The band gap and mean nearest-neighbour distance of 9 crystals of three elements were computed with Quantum ESPRESSO 7.5, using AM05, and are shown in the following table. The mean atomic mass column needs no calculation, since it follows from the formula alone.

```
crystal,structure,mean atomic mass (u),band gap (eV),mean nearest-neighbour distance (Å)
ZrHfN2,P4/mmm,74.4,0.00,2.26
GaInP2,P-4m2,61.6,0.90,2.42
CoRuSi2,P4/mmm,54.0,0.00,2.43
BaTiS3,P4mm,56.3,0.00,2.53
GaInSb2,P-4m2,107.0,0.00,2.71
KZnSb,P-6m2,75.4,0.51,2.97
CsRbF2,P4/mmm,64.1,5.86,3.07
CsRbCl2,P4/mmm,72.3,4.87,3.52
CsRbBr2,P4/mmm,94.5,4.08,3.69
```

Crystals with a larger mean nearest-neighbour distance mostly have a larger band gap as well. One exception is GaInSb2. Its mean nearest-neighbour distance is larger than that of GaInP2 (2.71 Å against 2.42 Å), and still its band gap, at 0.00 eV, is smaller than that of GaInP2, at 0.90 eV.